## Crystals of three elements: elastic constant C13, longitudinal speed of sound, elastic constant C11 and elastic constant C12

The following table gives elastic constant C13, longitudinal speed of sound, elastic constant C11 and elastic constant C12 for 10 crystals of three elements. Each value is a calculated one. The method is HSE06, and the program is the unnamed code.

```
crystal	C13 (GPa)	longitudinal speed of sound (km/s)	C11 (GPa)	C12 (GPa)
CoPtBr6 (R-3)	26.2	3.08	48.4	14.43
CoPtH6 (R-3)	30.6	3.47	87.2	19.58
MgHfF6 (R-3)	58.5	5.46	120.6	35.70
ScAgS2 (P3m1)	51.1	4.88	112.7	44.51
NbCu6Mo (P4/mmm)	161.7	5.19	288.9	67.76
ZrTaC2 (P-3m1)	159.5	7.50	571.2	142.31
YTaN2 (P6_3/mmc)	139.9	7.04	502.3	147.47
Ti3Co4Pt (R-3m)	142.0	5.88	367.1	175.85
NbVN2 (P3m1)	214.5	7.41	311.4	200.36
Ta6CN2 (P-31m)	204.0	5.67	485.2	210.81
```

In this table, the longitudinal speed of sound of ZrTaC2 is the highest, at 7.50 km/s. That of CoPtBr6 is the lowest, at 3.08 km/s. Crystals with a higher elastic constant C11 mostly have a higher longitudinal speed of sound as well. An exception is Ta6CN2. Its elastic constant C11 of 485.2 GPa is higher than the 311.4 GPa of NbVN2. Its longitudinal speed of sound of 5.67 km/s is lower than the 7.41 km/s of NbVN2.